# Computed densities of states near the Fermi level for a set of crystals that contain oxygen

Here we look at 9 crystals that contain oxygen. Their densities of states near the Fermi level, as listed below, are results of calculations with PBE, performed in Quantum ESPRESSO. The column of mean atomic masses requires no calculation of this kind, since it is determined by the formula alone.

```
crystal,structure,mean atomic mass (u),DOS within 0.2 eV of the Fermi level (states/eV per atom)
CaSc2NbO6,R32,32,0.430
MnO,P4_2/mmc,35,0.522
CaNbO3,cubic perovskite,36,0.248
Sr2ZrRuO6,P4/mmm,46,0.225
NaNb2BiO6,P4mm,51,0.443
SrCaCd2O4,P4/mmm,52,0.086
BaCaCd2O4,P4/mmm,58,0.100
NiBiO3,R3c,63,0.509
HfWO4,P4/mmm,71,0.758
```

In this table, density of states near the Fermi level and mean atomic mass show no clear relation to each other. The density of states near the Fermi level ranges from 0.086 states/eV per atom for SrCaCd2O4 to 0.758 states/eV per atom for HfWO4.